The elastic constant C12 and elastic constant C11 shown here for 13 crystals that contain oxygen were obtained by calculation, with PBEsol as the method and VASP as the program.

\begin{tabular}{lrr}
\hline
crystal & C12 (GPa) & C11 (GPa) \\
\hline
SnO2 (fluorite) & 59.2 & 507.3 \\
YTaSiGeO8 (I-4) & 204.1 & 381.9 \\
Ba2MnCrO6 (P4/mmm) & 130.6 & 291.9 \\
MnZnC2O6 (R-3) & 105.8 & 234.1 \\
NbBiO4 (I4\_1/amd) & 56.4 & 206.0 \\
Li2MgC2O6 (R-3) & 26.0 & 181.4 \\
MgO (zinc blende) & 109.2 & 147.9 \\
SrMoO4 (I4\_1/a) & 61.9 & 120.2 \\
Be4Te3O (P-43m) & 57.6 & 118.0 \\
PbO (P4\_2/mmc) & 17.4 & 96.4 \\
BaSO4 (F-43m) & 39.3 & 79.0 \\
AlPO4 (I-4) & -28.4 & 64.3 \\
CsAuO (I4/mmm) & 19.3 & 45.7 \\
\hline
\end{tabular}

Of all the crystals listed, YTaSiGeO8 has the highest elastic constant C12 (204.1 GPa) and AlPO4 the lowest (−28.4 GPa). There is a tendency here: where the elastic constant C11 is higher, the elastic constant C12 is mostly higher as well. One exception is SnO2 compared with MgO. Although the elastic constant C11 of SnO2 is higher, at 507.3 GPa against 147.9 GPa, its elastic constant C12 of 59.2 GPa is lower than the 109.2 GPa of MgO. Calculations of this kind do not show whether all of these crystals can be made, and some of them exist only on paper.